## Table of volume per atom and shear modulus for crystals of space group Pm that contain oxygen

Calculations with MACE-MPA-0 in MACE gave the volume per atom and shear modulus of 20 crystals of space group Pm that contain oxygen shown in the table. Unlike the other columns, mean atomic mass does not come from the calculations but from the formula. Calculations like these do not establish that every listed crystal can be made. Some are known only on paper.

```
crystal        mean atomic mass (u)  volume per atom (Å³)  shear modulus (GPa)
CrInH2O4                      29.10                  9.25                78.00
HfTiV2O8                      38.02                 17.95                22.56
Y2Tl2S3O                      87.34                 25.11                16.45
HfTiSiGeO8                    37.92                 10.22               117.07
YBiH2O4                       45.49                 12.21                39.17
CdSiH2O4                      25.81                  8.62                64.36
Mg3CoO4                       24.48                 12.17                48.06
NaLiHf4Bi2O12                 67.69                 13.20                76.20
CdSnH2O4                      37.14                 10.60                51.03
Cs2Y2S3O                      69.48                 27.30                22.01
ZrHfTiVO8                     41.38                 19.20                18.79
ZrHfTa2O8                     63.30                 11.08                71.17
LiAgCO3                       29.14                 12.85                10.35
Zn2CdCuO4                     46.34                 13.26                25.56
ZrHfTiNbO8                    44.87                 11.33                45.96
Ca4SeS3O12                    26.37                 14.46                27.17
CaHfTiPbO6                    56.96                 13.45                46.90
HfTi2TaO8                     48.60                 11.65                79.05
Zn2AlGa2InO8                  38.57                 11.37                59.07
CaZn3O4                       37.53                 13.67                27.72
```

In most cases, the larger the volume per atom, the lower the shear modulus. One exception: volume per atom is 13.20 Å³ for NaLiHf4Bi2O12 and 11.33 Å³ for ZrHfTiNbO8, while shear modulus is 76.20 GPa for NaLiHf4Bi2O12 and 45.96 GPa for ZrHfTiNbO8, so the shear modulus of NaLiHf4Bi2O12 is higher despite its larger volume per atom. Likewise, Ca4SeS3O12 (volume per atom 14.46 Å³, shear modulus 27.17 GPa) and LiAgCO3 (volume per atom 12.85 Å³, shear modulus 10.35 GPa) do not follow the tendency: Ca4SeS3O12 has the larger volume per atom, but its shear modulus is higher. NaLiHf4Bi2O12 and Zn2CdCuO4 have nearly the same volume per atom (13.20 Å³ and 13.26 Å³) but clearly different shear modulus (76.20 GPa and 25.56 GPa).